### Computed values of mean nearest-neighbour distance and minimum optical phonon frequency, crystals of space group R-3m that contain carbon

We ran HSE06 calculations in the unnamed plane-wave code for 14 crystals of space group R-3m that contain carbon. The table gives the resulting mean nearest-neighbour distance and minimum optical phonon frequency for each of them.

```
crystal	mean nearest-neighbour distance (Å)	min. optical phonon at Γ (cm⁻¹)
Ca3MgC4N8	1.510	112
CdCN2	1.513	179
MgSn3C4N8	1.528	-168
Al4C3	1.960	178
Ga4C3	2.008	102
TiVC2	2.086	229
V2GaC	2.172	130
V2AlC	2.183	180
HfTiC2	2.222	198
In4C3	2.225	68
ZrTiC2	2.231	218
Ti2GaC	2.278	132
Hf2GaC	2.434	117
Hf2AlC	2.448	136
```

Knowing the minimum optical phonon frequency of a crystal here does not tell you much about its mean nearest-neighbour distance. Although CdCN2 and V2AlC are close in minimum optical phonon frequency, at 179 cm⁻¹ and 180 cm⁻¹, their mean nearest-neighbour distance is quite different (1.513 Å and 2.183 Å). Of all crystals here, MgSn3C4N8 comes out with the lowest minimum optical phonon frequency, -168 cm⁻¹. At the other end is TiVC2, with 229 cm⁻¹.

In this table, imaginary phonon frequencies are listed as negative values. If you see one, the structure is not stable in the form it was computed in.